Calculated densities of states near the Fermi level: crystals that contain cadmium

The table below collects the densities of states near the Fermi level for 13 crystals that contain cadmium, computed with LDA in GPAW 26.7.0. Just so it's clear where the structures come from, they had been relaxed with r2SCAN beforehand, not with the method used for these values. The mean atomic mass column isn't a calculated result, since it simply follows from the formula.

```
crystal	structure	mean atomic mass (u)	DOS within 0.2 eV of the Fermi level (states/eV per atom)
Hf5Cd	P-62m	167.5	0.805
CdTe	rock salt	120.0	0.505
CdSb	P4/mmm	117.1	0.464
Cd2TeSe	P4/nmm	107.8	0.383
Cd3Ge3B2C2	P-6m2	60.1	0.340
Li2CdGe	Heusler	49.7	0.332
CdSn2As2	R-3m	99.9	0.295
CdSiN2	R-3m	42.1	0.205
CdSiTeC	R3m	70.0	0.179
Cd2Ge2TeS3	Pmmm	74.2	0.128
CdPbP2	P-4m2	95.4	0.113
Ga2CdSnO6	P-6m2	46.7	0.099
SrCdO2	P4/mmm	58.0	0.089
```

Nothing in the table has a density of states near the Fermi level above that of Hf5Cd, 0.805 states/eV per atom, or below that of SrCdO2, 0.089 states/eV per atom. Broadly, crystals with a higher mean atomic mass also have a higher density of states near the Fermi level, though not every pair follows this. One exception is CdPbP2 against Li2CdGe: CdPbP2 has the higher mean atomic mass (95.4 u against 49.7 u), yet its density of states near the Fermi level is lower, 0.113 states/eV per atom against 0.332 states/eV per atom. If you put SrCdO2 next to CdSiN2, you see the tendency fail again. The mean atomic mass of SrCdO2 is higher (58.0 u against 42.1 u), but its density of states near the Fermi level (0.089 states/eV per atom) is lower than that of CdSiN2 (0.205 states/eV per atom).